The table below lists formation energy and net spin moment per atom for 11 crystals of space group Pmmm, calculated with PBE in VASP 6.6.1. The average atomic mass column is taken from the chemical formula, not computed.

```
crystal	mean atomic mass (u)	formation energy (eV/atom)	net moment per atom (μB)
HfTi2VO8	37.8	-2.935	0.083
VWMo2O8	46.2	-1.990	0.059
V9GaGe2	56.1	-0.279	0.150
Y2Ni5Cu5	65.8	-0.277	0.000
NiMo12Si3	80.9	-0.237	0.000
Zn6Co11B6	48.1	-0.183	0.000
Fe5Ni4Pt	70.9	-0.086	1.631
MnCoNi5Pt	75.3	-0.062	1.045
Ni2PdPt	104.7	-0.042	0.539
MnNi3	57.8	-0.036	1.272
ZnFe9Au2	80.2	0.150	1.967
```

As a rule, formation energy and mean atomic mass go up together here: a higher formation energy mostly comes with a higher mean atomic mass. MnNi3 goes against this: its formation energy is higher than that of NiMo12Si3 (-0.036 eV/atom against -0.237 eV/atom), yet its mean atomic mass is lower (57.8 u against 80.9 u).